The effective hole mass, mean nearest-neighbour distance and formation energy shown here for 11 crystals of space group Amm2 come from r2SCAN calculations run in the unnamed code.

```
crystal,hole mass (mₑ),mean nearest-neighbour distance (Å),formation energy (eV/atom)
AlCd2AgTe4,0.3,2.71,-0.4721
Al2In2BiP3,0.2,2.48,-0.3229
MgZnCd2Te4,0.3,2.74,-0.6769
ZrTiAl4O10,1.1,1.87,-3.3281
Al10GaInAs12,0.3,2.46,-0.5918
In4SiSnO10,2.7,1.97,-1.9293
CsLaHf2O6,1.4,2.21,-3.4729
Na5LiS6,1.0,2.48,-1.0110
Y3BiSe2O4,0.7,2.43,-2.8013
GaInP2,0.2,2.42,-0.4269
KScHf2O6,1.8,2.08,-3.3552
```

Among these, Al2In2BiP3 has the highest formation energy (−0.3229 eV/atom) and CsLaHf2O6 has the lowest formation energy (−3.4729 eV/atom). In most cases, the crystals with a higher formation energy show a smaller effective hole mass. In4SiSnO10 doesn't follow this tendency: its formation energy is higher than that of ZrTiAl4O10 (−1.9293 eV/atom against −3.3281 eV/atom), yet its effective hole mass is larger (2.7 mₑ against 1.1 mₑ). The 5 crystals that contain oxygen have a mean formation energy of −2.9774 eV/atom, the others one of −0.5836 eV/atom. Some of these crystals exist only on paper, and calculations of this kind can't say whether all of them can be made.